Density of states near the Fermi level, change in volume per atom and distance to the site's neighbours for a set of point defects in crystals that contain magnesium

Each of the 11 point defects in crystals that contain magnesium in the table was calculated with r2SCAN using VASP, and the columns give their density of states near the Fermi level, change in volume per atom and distance to the site's neighbours.

```
crystal	crystal structure	defect	DOS within 0.4 eV of the Fermi level (states/eV per atom)	change in volume (%)	mean distance to neighbours (Å)
MgAl2Cu	Cmcm	12.5% Li	0.257	0.89	2.645
MgAgSb	half-Heusler	Si-doped, cell of 24 atoms	0.130	-2.62	2.645
MgCuSb	half-Heusler	25% Ag	0.207	-0.30	2.676
MgCuPI	Pmm2	25% Te	0.334	4.62	2.683
LiMgPtSn	F-43m	Zn-doped, cell of 32 atoms	0.239	-0.66	2.705
Li4Mg3Cd	R-3m	Zn-doped, cell of 32 atoms	0.346	-2.23	2.804
LaMgNi4	F-43m	Cd-doped, cell of 24 atoms	0.820	0.56	2.983
Mg14SiSb	P-6m2	2.38% Li	0.349	-0.40	3.129
LiMg7	P-6m2	25% Zr	0.410	0.72	3.142
Mg	fcc	Li-doped, cell of 27 atoms	0.438	-0.62	3.150
BaMg2	P6_3/mmc	Ca-doped, cell of 36 atoms	0.757	-1.41	3.842
```

Crystals with a higher density of states near the Fermi level tend to have a larger distance to the site's neighbours as well, although the trend is not without exceptions. The trend does not hold for Cd-doped LaMgNi4 and LiMg7 with 25% Zr. With 0.820 states/eV per atom, Cd-doped LaMgNi4 has the higher density of states near the Fermi level (against 0.410 states/eV per atom for LiMg7 with 25% Zr), but its distance to the site's neighbours is smaller: 2.983 Å against 3.142 Å. The highest density of states near the Fermi level in the table belongs to Cd-doped LaMgNi4 (0.820 states/eV per atom), the lowest to Si-doped MgAgSb (0.130 states/eV per atom).